### Elastic constant C13 and volume per atom for a set of crystals of space group R-3m that contain niobium

We calculated the elastic constant C13 and volume per atom of 10 crystals of space group R-3m that contain niobium with PET-OMAD-S. The runs were done in UPET. The table shows the results.

```json
[
  {"crystal": "TaNb", "C13 (GPa)": 156.4, "volume per atom (Å³)": 18.2},
  {"crystal": "Nb3W", "C13 (GPa)": 154.9, "volume per atom (Å³)": 17.0},
  {"crystal": "ScNbC2", "C13 (GPa)": 119.2, "volume per atom (Å³)": 11.5},
  {"crystal": "Hf3NbN4", "C13 (GPa)": 180.2, "volume per atom (Å³)": 11.2},
  {"crystal": "TaNb4C5", "C13 (GPa)": 205.2, "volume per atom (Å³)": 11.0},
  {"crystal": "Ta2Nb3C5", "C13 (GPa)": 215.1, "volume per atom (Å³)": 11.0},
  {"crystal": "Hf2Nb3N5", "C13 (GPa)": 217.3, "volume per atom (Å³)": 10.8},
  {"crystal": "Nb4CN3", "C13 (GPa)": 222.3, "volume per atom (Å³)": 10.7},
  {"crystal": "TaNb4N5", "C13 (GPa)": 270.4, "volume per atom (Å³)": 10.5},
  {"crystal": "Ti3Nb2N5", "C13 (GPa)": 218.2, "volume per atom (Å³)": 9.8}
]
```

The elastic constant C13 is highest for TaNb4N5 (270.4 GPa) and lowest for ScNbC2 (119.2 GPa). Crystals with a higher elastic constant C13 mostly have a smaller volume per atom. Compare TaNb and ScNbC2. TaNb has a higher elastic constant C13, 156.4 GPa against 119.2 GPa. Yet its volume per atom is larger, 18.2 Å³ against 11.5 Å³. Mean elastic constant C13 of the 5 crystals that contain nitrogen: 221.7 GPa. Mean elastic constant C13 of the others: 170.2 GPa.